For 15 point defects in crystals that contain carbon, the distance to the site's neighbours and density of states near the Fermi level given below were obtained from PBEsol calculations carried out in the unnamed plane-wave code.

```
crystal    crystal structure                      defect  mean distance to neighbours (Å)  DOS within 0.4 eV of the Fermi level (states/eV per atom)
Si5C                   I-4m2  Co-doped, cell of 54 atoms                           2.1458                                                        0.2
Nb2Si3C5                P3m1                    8.33% Sb                           2.0926                                                        0.3
HfTa2C3               I4/mmm   B-doped, cell of 30 atoms                           2.2682                                                        0.3
Ti2Ta2VC5               R-3m                      25% Pb                           2.6019                                                        0.3
YC2                   I4/mmm  Ge-doped, cell of 24 atoms                           1.8125                                                        0.3
Si5GeSnC                  Cm  Al-doped, cell of 32 atoms                           2.4704                                                        0.2
GaMo2C              P6_3/mmc   W-doped, cell of 32 atoms                           2.0938                                                        0.6
TiC                rock salt  Si-doped, cell of 54 atoms                           2.3217                                                        0.2
Ti8C5                   R-3m   O-doped, cell of 26 atoms                           2.1534                                                        0.5
ZrHfC2                  R-3m   F-doped, cell of 28 atoms                           2.4502                                                        0.2
TaC                rock salt  Ag-doped, cell of 54 atoms                           2.3192                                                        0.3
Ti3W3C5                   Cm   V-doped, cell of 33 atoms                           2.0742                                                        0.4
Si3C2                     Cm                     8.33% B                           1.6338                                                        0.0
Zr2CN                   R-3m  Cl-doped, cell of 32 atoms                           2.5063                                                        0.3
Ti10Ga6C               P-31m                    3.33% Ta                           2.6738                                                        0.9
```

A comparison of the density of states near the Fermi level and distance to the site's neighbours columns reveals no consistent trend.